### Nitrogen vacancies in crystals that contain nitrogen: outward shift of the neighbours and maximum shift of a host atom

What follows are the calculated outward shift of the neighbours and maximum shift of a host atom of 7 nitrogen vacancies in crystals that contain nitrogen. The method was PET-MAD-S 1.6, and the program was UPET 0.3.1.

```
crystal,crystal structure,defect,mean outward shift of neighbours (Å),max. shift of a host atom (Å)
Zr2Ti3N5,C2/m,"N vacancy (next to 2 Ti and 4 Zr), cell of 29 atoms",0.010,0.0
HfTi3N4,Cmmm,"N vacancy (next to 1 Hf and 5 Ti), cell of 31 atoms",0.045,0.1
TaW2N3,P-6m2,"N vacancy (next to 3 Ta and 3 W), cell of 23 atoms",0.001,0.1
Sc3InN4,I4/mmm,"N vacancy (next to 1 In and 5 Sc), cell of 39 atoms",0.049,0.3
ScTi3N4,Pm-3m,"N vacancy (next to 2 Sc and 4 Ti), cell of 31 atoms",0.048,0.1
NbN,NiAs type,"N vacancy, cell of 35 atoms",-0.033,0.0
HfTaNb4N6,Amm2,"N vacancy (next to 1 Hf, 3 Nb and 2 Ta), cell of 23 atoms",-0.020,0.0
```

Look down the table, and a pattern appears. A larger outward shift of the neighbours generally goes with a larger maximum shift of a host atom. The tendency does not hold for the N vacancy in Zr2Ti3N5 and the N vacancy in TaW2N3. Of the two, the N vacancy in Zr2Ti3N5 has the larger outward shift of the neighbours, at 0.010 Å compared with 0.001 Å. But its maximum shift of a host atom of 0.0 Å is smaller than the 0.1 Å of the N vacancy in TaW2N3. At the top of the outward shift of the neighbours scale sits the N vacancy in Sc3InN4, with 0.049 Å. At the bottom sits the N vacancy in NbN, with -0.033 Å.